### Calculated band gaps for crystals of space group P-42m

We consider 12 crystals of space group P-42m. Their band gaps were calculated with GPAW 26.7.0 at the PBEsol level and are listed below. The calculations use structures that had previously been relaxed with PBE. The mean atomic mass follows from the formula and is therefore not a calculated result.

```
crystal       mean atomic mass (u)  band gap (eV)
In4SbAsP2                       90          0.000
BaNaGaIn2P4                     65          0.000
In4Sb2AsP                      101          0.000
Ga2FeTe4                       101          0.000
In2HgS4                         80          0.960
MgCd3Se2S2                      73          1.044
Ga2HgS4                         67          1.119
Sc2HgS4                         60          1.371
NaLi2TiCuSe4                    52          1.494
NaLi2ZrCuSe4                    56          1.978
NaLi2HfCuSe4                    66          2.165
ZrHf2TiO8                       52          3.345
```

A tendency can be seen in the table: a larger band gap mostly comes with a lower mean atomic mass. MgCd3Se2S2 and BaNaGaIn2P4 form an exception: with band gap values of 1.044 eV and 0.000 eV, the mean atomic mass of MgCd3Se2S2 (73 u) is higher than that of BaNaGaIn2P4 (65 u). Consider the series NaLi2TiCuSe4 1.494 eV, NaLi2ZrCuSe4 1.978 eV, NaLi2HfCuSe4 2.165 eV. Only one element differs from step to step, each time the next one down its group, and the band gap becomes larger at each step.

With PBEsol, calculated band gaps usually come out smaller than the measured values.